For 10 films with (010) faces, the density of states near the Fermi level and work function given below were obtained from vdW-DF-C09 calculations carried out in SIESTA. The crystal structures used here had previously been relaxed with PBE.

```
crystal         crystal structure    film  DOS within 0.2 eV of the Fermi level (states/eV per atom)  work function (eV)
Zr2HfTiN2(010)               Amm2   3.8 Å                                                      0.951                 3.0
Al2CoCu(010)               Pmc2_1  10.2 Å                                                      0.590                 4.3
CoReP(010)                   Pnma   5.7 Å                                                      1.148                 5.1
ZrGa2(010)                   Cmmm  19.5 Å                                                      0.367                 3.8
CuAsS(010)                   Pnma   7.7 Å                                                      0.317                 5.2
TiTaO4(010)                  Cmmm  13.6 Å                                                      0.432                 4.4
HfVSi4(010)                  Amm2   7.1 Å                                                      0.427                 4.4
TiSiGe(010)                  Imm2   5.2 Å                                                      0.757                 4.1
HgPd2Pt(010)                 C2/m   8.7 Å                                                      1.111                 4.6
FeHSe2(010)                  Pnnm   5.9 Å                                                      0.926                 4.9
```

The work function ranges from 3.0 eV for Zr2HfTiN2(010) to 5.2 eV for CuAsS(010). A comparison of the density of states near the Fermi level and work function columns reveals no consistent trend.